**Survey of change in volume per atom and distance to the site's neighbours across point defects in crystals that contain sulfur**

The table below gives the change in volume per atom and distance to the site's neighbours of 9 point defects in crystals that contain sulfur, calculated with r2SCAN in the unnamed code.

| crystal | crystal structure | defect | change in volume (%) | mean distance to neighbours (Å) |
|---|---|---|---|---|
| Al2CS | R3m | N-doped, cell of 64 atoms | −0.79 | 1.99 |
| Cu3SbS4 | I-42m | 12.5% N | −5.72 | 1.97 |
| SrCu2S2 | I4/mmm | P-doped, cell of 25 atoms | 0.64 | 2.30 |
| Ga2S3 | Cc | Hg-doped, cell of 40 atoms | 0.96 | 2.53 |
| BaNbS3 | P6_3/mmc | Zr-doped, cell of 30 atoms | 1.38 | 2.56 |
| ZnCu2GeS4 | I-42m | Si-doped, cell of 40 atoms | −0.66 | 2.16 |
| ZnS | wurtzite | 12.5% Te | 5.25 | 2.55 |
| Hg4TeS3 | P-43m | Cl-doped, cell of 32 atoms | −0.28 | 2.88 |
| GeS2 | I-42d | 3.12% Te | 1.76 | 2.54 |

Taken as a whole, the table suggests that a larger change in volume per atom usually accompanies a larger distance to the site's neighbours. Cl-doped Hg4TeS3 and GeS2 with 3.12% Te illustrate an exception: the distance to the site's neighbours of Cl-doped Hg4TeS3 (2.88 Å) is larger than that of GeS2 with 3.12% Te (2.54 Å), but the change in volume per atom of Cl-doped Hg4TeS3 (−0.28 %) is smaller than that of GeS2 with 3.12% Te (1.76 %). Although the distance to the site's neighbours of N-doped Al2CS (1.99 Å) is close to that of Cu3SbS4 with 12.5% N (1.97 Å), their changes in volume per atom differ markedly: −0.79 % against −5.72 %.